### Mean nearest-neighbour distance and bulk modulus computed for crystals of space group P6_3/mmc that contain oxygen

Table 1 gives calculated values of mean nearest-neighbour distance and bulk modulus for 12 crystals of space group P6_3/mmc that contain oxygen. The calculations used SevenNet-0 and were run in SevenNet.

```
crystal,mean nearest-neighbour distance (Å),bulk modulus (GPa)
Zn2Al2O5,1.94,167.3
Zn2Ga2O5,1.97,155.9
LaCuO2,1.97,97.0
Zn4AlInO7,1.98,147.9
Zn2In2O5,2.04,136.6
Pb3BPO3,2.06,59.5
Sr3BPO3,2.07,49.3
LaCrO3,2.09,135.4
ScAlCd4O7,2.10,117.4
LiTaO2,2.14,162.7
YInCd2O5,2.20,116.7
Zr2CO,2.31,195.1
```

No systematic trend links the mean nearest-neighbour distance to the bulk modulus in this set. Across the table, the bulk modulus is highest for Zr2CO and lowest for Sr3BPO3. The two values are 195.1 GPa and 49.3 GPa. The series Zn2Al2O5 167.3 GPa, Zn2Ga2O5 155.9 GPa, Zn2In2O5 136.6 GPa differs only in one element, taken from successive rows of one group. Along it, the bulk modulus decreases at each step.